Here we compare 6 crystals of space group P-3m1 that contain antimony in terms of their lattice parameter a, basal-plane product of resistivity and mean free path and c-axis Drude plasma energy. The values were computed with r2SCAN, using the unnamed code. The mean atomic mass is included for reference. It comes from the formula, not from the calculations.

| crystal | a (Å) | basal-plane product of resistivity and mean free path (×10⁻¹⁶ Ω m²) | mean atomic mass (u) | c-axis Drude plasma energy (eV) |
|---|---|---|---|---|
| LaAl2Sb2 | 4.8538 | 11.9 | 87.28 | 3.675 |
| La3Sb2S | 4.4950 | 27.4 | 115.39 | 2.246 |
| CuAgSb2 | 4.2751 | 10.4 | 103.73 | 5.988 |
| Y3Sb2S | 4.2379 | 23.7 | 90.38 | 2.480 |
| Lu3Sb2S | 4.1412 | 22.3 | 133.41 | 2.507 |
| Sc3Sb2S | 3.9818 | 20.2 | 68.41 | 2.183 |

As a rule, crystals with a higher c-axis Drude plasma energy tend to have a smaller basal-plane product of resistivity and mean free path, though the tendency is not strict. Compare Y3Sb2S with Sc3Sb2S. Although Y3Sb2S has the higher c-axis Drude plasma energy (2.480 eV versus 2.183 eV), its basal-plane product of resistivity and mean free path of 23.7 ×10⁻¹⁶ Ω m² is larger than that of Sc3Sb2S, which is 20.2 ×10⁻¹⁶ Ω m². In this set, no crystal exceeds La3Sb2S in basal-plane product of resistivity and mean free path (27.4 ×10⁻¹⁶ Ω m²), and none falls below CuAgSb2 (10.4 ×10⁻¹⁶ Ω m²). A clear group trend appears in Sc3Sb2S 20.2 ×10⁻¹⁶ Ω m², Y3Sb2S 23.7 ×10⁻¹⁶ Ω m², La3Sb2S 27.4 ×10⁻¹⁶ Ω m², where the basal-plane product of resistivity and mean free path increases step by step as one element moves down its group.